## Computed minimum direct gap, electron affinity and ionisation energy for films that contain oxygen

Using HISS in the unnamed code, we computed the minimum direct gap, electron affinity and ionisation energy of 6 films that contain oxygen. The table summarizes what came out. Keep in mind that the geometries come from an earlier relaxation with r2SCAN.

| crystal | crystal structure | film | minimum direct gap (eV) | electron affinity (eV) | ionisation energy (eV) |
|---|---|---|---|---|---|
| SiO2(101) | P4_12_12 | 12.3 Å | 8.642 | 1.827 | 10.35 |
| V2O5(100) | Pmmn | 3.5 Å | 4.910 | 4.738 | 9.54 |
| AuO(110) | P2_1/c | 7.8 Å | 1.169 | 6.453 | 7.44 |
| BiVO4(101) | I4_1/a | 9.3 Å | 4.447 | 2.997 | 7.43 |
| Cu2O(311) | Pn-3m | 7.6 Å | 1.232 | 5.006 | 6.04 |
| BaSrCa2Sb2O(100) | I4mm | 9.6 Å | 0.705 | 2.091 | 2.80 |

The largest minimum direct gap in the table belongs to SiO2(101), and the smallest minimum direct gap belongs to BaSrCa2Sb2O(100). Sorting by minimum direct gap and by ionisation energy gives broadly similar orders, since crystals with a larger minimum direct gap tend to have a higher ionisation energy. A counterexample: BiVO4(101) (minimum direct gap 4.447 eV, ionisation energy 7.43 eV) and AuO(110) (minimum direct gap 1.169 eV, ionisation energy 7.44 eV). The minimum direct gap of BiVO4(101) is larger, yet its ionisation energy is lower.